## Table of maximum shift of a host atom and gap between filled and empty levels for point defects in crystals that contain magnesium

This table contains 15 point defects in crystals that contain magnesium. Their maximum shift of a host atom and gap between filled and empty levels were not taken from experiment but calculated with PBEsol in the unnamed code.

| crystal | crystal structure | defect | max. shift of a host atom (Å) | gap between filled and empty levels (eV) |
|---|---|---|---|---|
| MgCr2O4 | I4_1/amd | Mg vacancy, cell of 27 atoms | 0.1 | 0.00 |
| MgSnO2 | P2_1/m | Sn vacancy, cell of 31 atoms | 0.6 | 0.54 |
| Mg2Zn3TeSe4 | R3m | Mg vacancy (next to 1 Se and 3 Te), cell of 39 atoms | 0.4 | 0.00 |
| Mg14Ge5O24 | Pbam | Mg vacancy (site 6 of 6), cell of 85 atoms | 0.2 | 0.00 |
| Mg4ZnCdO6 | Pm | O vacancy (next to 5 Mg and 1 Zn), cell of 23 atoms | 0.5 | 1.41 |
| MgZn4Se4S | R3m | Se vacancy (site 3 of 4), cell of 29 atoms | 0.7 | 1.56 |
| MgMnTeO6 | P312 | Mn interstitial, cell of 28 atoms | 2.1 | 0.00 |
| MgS | P6_3mc | Mg interstitial, cell of 65 atoms | 0.2 | 0.00 |
| MgTiO3 | – | Mg-on-Ti antisite, sheet, cell of 30 atoms | 0.3 | 0.11 |
| MgTa2O6 | Pmn2_1 | Mg interstitial, cell of 37 atoms | 0.2 | 0.00 |
| MgCdSeS | Pmm2 | S-on-Se antisite, cell of 32 atoms | 0.1 | 1.60 |
| MgF2 | P4_2/mnm | H interstitial, cell of 25 atoms | 0.2 | 2.02 |
| Mg3Sb2 | P-3m1 | Sb vacancy, cell of 44 atoms | 0.4 | 0.00 |
| MgPb5Se4S2 | P-1 | Se vacancy (next to 6 Pb), cell of 35 atoms | 0.2 | 0.23 |
| MgZnO2 | R-3m | Mg-on-Zn antisite, cell of 64 atoms | 0.0 | 2.65 |

From these values, no systematic dependence of the maximum shift of a host atom on the gap between filled and empty levels can be identified. Among the listed crystals, the maximum shift of a host atom of the Mn interstitial in MgMnTeO6 is largest and that of the Mg-on-Zn antisite in MgZnO2 is smallest, with 2.1 Å and 0.0 Å respectively.